I calculated the volume per atom and minimum direct gap of 12 crystals of space group Cmcm with PBEsol in VASP 6.6.1, and the table below lists the results. The mean atomic mass is not a result of the calculations. It follows from the formula.

```
crystal	volume per atom (Å³)	minimum direct gap (eV)	mean atomic mass (u)
La3NbO7	14.60	3.03	57
Li2TeO4	11.85	2.03	29
KAgO2	18.74	1.44	45
Li4PbO4	10.91	1.48	33
Li4ZrO4	10.59	4.63	20
Y3TaO7	12.98	3.51	51
VGaS4	20.20	0.55	41
BaCaTi2O6	11.92	1.94	37
CsLuCdS3	27.01	2.65	86
NbCuO3	10.83	0.18	41
K2FeO3	17.68	0.51	30
Rb2PbO3	20.23	1.31	71
```

On the whole the volume per atom goes up with the mean atomic mass, with some exceptions. One exception is NbCuO3: its mean atomic mass is higher than that of K2FeO3 (41 u against 30 u), yet its volume per atom is smaller (10.83 Å³ against 17.68 Å³). Averaged over the 3 crystals that contain lithium, the volume per atom is 11.12 Å³. For the rest it is 17.13 Å³.